# Crystals of space group Fm-3m compared by shear modulus, transverse speed of sound and heat capacity at 300 K

Below are shear modulus, transverse speed of sound and heat capacity at 300 K of 9 crystals of space group Fm-3m, calculated with PBEsol using VASP 6.6.1.

| crystal | shear modulus (GPa) | transverse speed of sound (km/s) | isobaric heat capacity at 300 K (J/(K·mol of atoms)) |
|---|---|---|---|
| Ba2HfTiO6 | 109.8 | 3.8 | 20.86 |
| Sc6InSnB2 | 68.1 | 3.9 | 22.48 |
| Cu6AuPd | 65.4 | 2.4 | 24.46 |
| Pd6SnPb | 60.8 | 2.2 | 24.99 |
| Ca2RuH6 | 44.0 | 3.6 | 12.47 |
| K2MgZnF6 | 41.1 | 3.4 | 22.56 |
| Cs2NaScF6 | 21.1 | 2.2 | 23.58 |
| Cs2NaInF6 | 20.9 | 2.1 | 23.82 |
| Cs2LiBiCl6 | 11.5 | 1.7 | 26.08 |

The shear modulus and the transverse speed of sound tend to move together: higher shear modulus, higher transverse speed of sound. Cu6AuPd and Ca2RuH6 go against this: Cu6AuPd has the higher shear modulus (65.4 GPa vs 44.0 GPa), yet its transverse speed of sound is lower (2.4 km/s vs 3.6 km/s). The highest shear modulus belongs to Ba2HfTiO6 (109.8 GPa) and the lowest to Cs2LiBiCl6 (11.5 GPa). The 3 crystals that contain caesium have a mean shear modulus of 17.8 GPa, the others 64.9 GPa.

These results say nothing about whether each crystal can be synthesised, and a few of them exist only on paper.